**Minimum direct gap and energy above the bulk of sheets that contain tellurium**

We start with a table of 14 sheets that contain tellurium. Its columns show the minimum direct gap and energy above the bulk, each calculated with GPAW at the PBE+D3(BJ) level.

| crystal | form | minimum direct gap (eV) | energy above the bulk (J/m²) |
|---|---|---|---|
| W2Mo2TeSe7 | 2 layers | 1.3 | 0.585 |
| PdPtTe2Se2 | single layer | 0.9 | 0.931 |
| Sb4Te5Se | single layer | 0.8 | 0.456 |
| Bi4Sb2Te9 | 2 layers | 0.5 | 0.449 |
| CuTeBr | single layer | 0.8 | 0.403 |
| AsPTeSe2 | 2 layers | 0.4 | 0.543 |
| ZrHfTeO3 | 2 layers | 1.3 | 0.394 |
| PtSnTeSeS2 | single layer | 0.3 | 0.466 |
| W2MoTeS5 | single layer | 1.7 | 0.542 |
| Bi2Sb2Te3Se3 | 3 layers | 0.3 | 0.433 |
| Ga2In2TeSe3 | 2 layers | 1.0 | 0.308 |
| Sb2Te2O | 2 layers | 0.4 | 0.592 |
| ZnPbTeSe | 4 layers | 0.8 | 0.346 |
| BiSb3Te5Se | 2 layers | 0.4 | 0.461 |

Sorting the table by energy above the bulk does not put the minimum direct gap into any recognisable order. Of the crystals in the table, PdPtTe2Se2 has the highest energy above the bulk, at 0.931 J/m², and Ga2In2TeSe3 has the lowest, at 0.308 J/m². Although AsPTeSe2 and W2MoTeS5 are almost level in energy above the bulk (0.543 J/m² against 0.542 J/m²), the minimum direct gap of AsPTeSe2 is 0.4 eV and that of W2MoTeS5 is 1.7 eV.